In the table below are the net spin moments per atom of 15 crystals of space group C2/m. These values were not taken from elsewhere but calculated by us with r2SCAN in VASP 6.6.1. All calculations start from structures that had previously been relaxed with PBE. No calculation stands behind the mean atomic mass, which we obtained from the formula of each crystal.

```
crystal        net moment per atom (μB)  mean atomic mass (u)
Ru2PbAs2H2O10                       0.1                    42
MnSnAs2O8                           0.4                    38
Co2IrRu                             1.3                   103
Nb3Cr2N5                            0.6                    45
KCrF3                               0.8                    30
Co3Bi2S2                            0.2                    94
Mg2FeB6                             0.3                    19
Ni4Pt3                              0.6                   117
FeNi                                1.8                    57
Sr2HfRuO6                           0.2                    55
MnGeS2                              0.0                    48
MnCoNi6                             1.2                    58
NaCrSe2                             0.0                    58
La2AlRuO6                           0.1                    50
La2AlFeO6                           0.5                    46
```

Although the mean atomic mass of FeNi (57 u) is very close to that of NaCrSe2 (58 u), the two differ clearly in net spin moment per atom, with 1.8 μB against 0.0 μB. Knowing the mean atomic mass of a crystal in this table tells us little about its net spin moment per atom. If we group together the 3 crystals that contain nickel, their mean net spin moment per atom comes to 1.2 μB, while the other crystals average 0.4 μB.